In this section I turn to 8 crystals that contain platinum. Their density of states near the Fermi level and formation energy, as listed below, come from calculations with PBE that I carried out in VASP 6.6.1.

```
crystal            DOS within 0.2 eV of the Fermi level (states/eV per atom)  formation energy (eV/atom)
VCrCd2Pt2 (R3m)                                                         1.06                        0.15
Pt7Sb (Fm-3m)                                                           1.14                       -0.10
Pt2Sb (P4/nmm)                                                          0.48                       -0.19
Al3Cu4AgPt2 (Cm)                                                        0.39                       -0.34
Au2PtSnO4 (P-3m1)                                                       0.33                       -0.45
Ga2Pt3Sn2 (Cm)                                                          0.41                       -0.48
PtIrSiGe (Pm)                                                           0.16                       -0.58
ZrTiPt2Si4 (Pm)                                                         0.36                       -0.63
```

The formation energy ranges from -0.63 eV/atom for ZrTiPt2Si4 to 0.15 eV/atom for VCrCd2Pt2. Looking down the table, I see that the crystals with a higher formation energy mostly show a higher density of states near the Fermi level too. I note an exception in VCrCd2Pt2 and Pt7Sb. Although VCrCd2Pt2 has a higher formation energy (0.15 eV/atom) than Pt7Sb (-0.10 eV/atom), its density of states near the Fermi level of 1.06 states/eV per atom is lower than the 1.14 states/eV per atom found for Pt7Sb.